Sheets that contain selenium: minimum direct gap and layer spacing

I ran PBE+D3 calculations in CP2K for 12 sheets that contain selenium, and the table gives the resulting minimum direct gap and layer spacing.

| crystal | form | minimum direct gap (eV) | layer spacing (Å) |
|---|---|---|---|
| Sn2Se3S | 3 layers | 0.777 | 6.0434 |
| SnSeS | 4 layers | 1.024 | 6.1003 |
| SnSe2 | 2 layers | 0.941 | 6.1570 |
| In2SeS | 3 layers | 0.901 | 8.2815 |
| GaInSe2 | 2 layers | 0.992 | 8.3207 |
| InSe | 2 layers | 0.985 | 8.4015 |
| GaInTeSe | 2 layers | 0.230 | 8.4743 |
| In2TeSe | 2 layers | 0.748 | 8.6599 |
| InBiSe3 | 2 layers | 0.575 | 9.4679 |
| Sb2Se3 | 2 layers | 0.370 | 9.5411 |
| Sb4Te3Se2S | 2 layers | 0.444 | 9.8870 |
| BiSbTe2Se | parallel, Te over Te | 0.772 | 11.0773 |

As a rule, though not without exceptions, a larger layer spacing goes together with a smaller minimum direct gap in this table. This does not hold for BiSbTe2Se and GaInTeSe. Although the layer spacing of BiSbTe2Se is larger (11.0773 Å compared with 8.4743 Å), its minimum direct gap is larger (0.772 eV compared with 0.230 eV). The same departure from the tendency appears for GaInSe2 and Sn2Se3S. Although GaInSe2 has the larger layer spacing of the two (8.3207 Å versus 6.0434 Å), its minimum direct gap is larger: 0.992 eV against 0.777 eV. At the upper end of the minimum direct gap values is SnSeS with 1.024 eV. At the lower end is GaInTeSe with 0.230 eV.